**Calculated density of states near the Fermi level and work function of films that contain magnesium**

Here the density of states near the Fermi level and work function of 13 films that contain magnesium are shown. Each value was calculated in VASP, with PBE as the method.

```
crystal           crystal structure                     film  DOS within 0.2 eV of the Fermi level (states/eV per atom)  work function (eV)
Mg2Sn2As3(11-20)                R3m                    6.1 Å                                                      0.264                4.26
MgFeB4(11-20)                P6/mmm                    7.5 Å                                                      0.424                4.27
Mg4In2Sn3(111)                    –  12 Å, In at the surface                                                      0.432                3.96
MgCu2O3(100)                   Pmmn                    4.1 Å                                                      0.433                5.01
MgCd3(111)                        –  10 Å, Cd at the surface                                                      0.447                3.92
MgAl2Cu(001)                   Cmcm                   10.7 Å                                                      0.480                4.20
MgB2(11-20)                  P6/mmm                    4.6 Å                                                      0.480                4.29
LiMg2Ag(110)                Heusler                   11.8 Å                                                      0.482                3.86
Mg7In2Au3(0001)                   –  13 Å, In at the surface                                                      0.517                4.13
Mg5Au(10-10)                    R32                    4.6 Å                                                      0.542                3.53
KMg2(110)                         –  11 Å, Mg at the surface                                                      0.911                3.14
MgZr2TiBi2(100)                Immm                    6.3 Å                                                      1.010                3.76
SrMg(110)                 CsCl type                    8.9 Å                                                      1.187                2.82
```

The density of states near the Fermi level ranges from 0.264 states/eV per atom for Mg2Sn2As3(11-20) to 1.187 states/eV per atom for SrMg(110). When the crystals are compared in pairs, the one with the higher density of states near the Fermi level usually has the smaller work function. An exception to this tendency is formed by MgB2(11-20) and Mg4In2Sn3(111). The density of states near the Fermi level of MgB2(11-20) is higher (0.480 states/eV per atom against 0.432 states/eV per atom), yet its work function (4.29 eV) is larger than that of Mg4In2Sn3(111) (3.96 eV).